Calculated transverse speed of sound and elastic constant C12 of crystals of space group P4/mmm that contain oxygen

All transverse speed of sound and elastic constant C12 values in the following table come from rigid-ion Morse calculations in LAMMPS. The table covers 11 crystals of space group P4/mmm that contain oxygen.

```
crystal     transverse speed of sound (km/s)  C12 (GPa)
Mg2ZrTiO6                              4.981      147.7
Mg3ZnO4                                4.816       94.9
SrCaGe2O6                              4.487      160.1
BaCaZr2O6                              4.307       77.3
Ba3Zr2TiO9                             4.082       91.4
Ba3Zr2SnO9                             3.934       86.7
BaCaSn2O6                              3.774       96.6
Ba2CaSn3O9                             3.694       97.2
Ba2GeSnO6                              3.674      116.8
SrAl2SnO6                              3.564      206.4
Nd2TiZnO6                              3.553       92.2
```

In this table, elastic constant C12 and transverse speed of sound are not related in any clear way. I split the table into the 5 crystals that contain tin and the remaining ones. Their mean transverse speeds of sound are 3.728 km/s and 4.371 km/s. No crystal in the table has a transverse speed of sound above that of Mg2ZrTiO6 (4.981 km/s) or below that of Nd2TiZnO6 (3.553 km/s). A similar elastic constant C12 does not guarantee a similar transverse speed of sound. For Mg3ZnO4 I get 94.9 GPa and 4.816 km/s, for BaCaSn2O6 96.6 GPa and 3.774 km/s.